**Distance to the site's neighbours, density of states near the Fermi level and change in volume per atom for a set of point defects in crystals that contain tin**

Listed below are the distance to the site's neighbours, density of states near the Fermi level and change in volume per atom of 11 point defects in crystals that contain tin. All values were obtained from r2SCAN calculations in the unnamed code.

| crystal | crystal structure | defect | mean distance to neighbours (Å) | DOS within 0.4 eV of the Fermi level (states/eV per atom) | change in volume (%) |
|---|---|---|---|---|---|
| CuAg2Sn | Pmm2 | 12.5% Au | 2.96 | 0.255 | 1.1 |
| Cu5AgSn2 | Pmm2 | In-doped, cell of 32 atoms | 2.92 | 0.231 | 1.8 |
| Au5Sn | R32 | Mo-doped, cell of 24 atoms | 2.88 | 0.411 | -1.7 |
| NiCuPd4Sn2 | Pmmm | 12.5% Pt | 2.78 | 0.373 | 0.2 |
| MgAu2Sn2Pb | R3m | 25% Ge | 2.74 | 0.386 | -2.4 |
| Si3Ge6Sn | R3m | Bi-doped, cell of 30 atoms | 2.73 | 0.145 | 2.6 |
| Cu5Au3Sn8 | P2/m | 6.25% Ga | 2.68 | 0.324 | -1.2 |
| HfCo2Sn | Heusler | Fe-doped, cell of 32 atoms | 2.68 | 0.303 | -0.2 |
| Ge4Sn | C2/m | 12.5% P | 2.44 | 0.141 | -1.5 |
| Ti2SnC | P6_3/mmc | 25% B, +1.6% biaxial strain in the (0001) plane | 2.19 | 0.428 | 0.7 |
| Si2GeSnC2 | P3m1 | N-doped, cell of 36 atoms | 1.81 | 0.157 | 0.1 |

No clear relation between the distance to the site's neighbours and the change in volume per atom is apparent in this table. The mean distance to the site's neighbours is 2.33 Å over the 3 entries that contain germanium and 2.73 Å over all other entries.